Here are 8 crystals that contain sulfur with their maximum zone-centre phonon frequency without LO shift and density. These values come from r2SCAN calculations run in the unnamed code.

| crystal | structure | max. phonon at Γ, no LO shift (cm⁻¹) | density (g/cm³) |
|---|---|---|---|
| Pb5SeS4 | C2/m | 217 | 7.589 |
| Mg2GeSnS6 | R3 | 361 | 3.580 |
| AlGaW2S8 | Cm | 459 | 5.209 |
| Zn3Be2SeS4 | I-4m2 | 593 | 3.885 |
| Ca2SeS | P-6m2 | 231 | 2.645 |
| Mg3Sn2S2 | R-3m | 378 | 3.892 |
| Hg2TeS | R3m | 235 | 7.594 |
| MgS | rock salt | 237 | 2.658 |

If you compare the maximum zone-centre phonon frequency without LO shift column with the density column, there is no clear pattern between them in this set. The highest maximum zone-centre phonon frequency without LO shift in the table belongs to Zn3Be2SeS4 (593 cm⁻¹). The lowest belongs to Pb5SeS4 (217 cm⁻¹). Keep in mind that calculations like these do not tell you whether all of these crystals can be made. Some of them exist only on paper.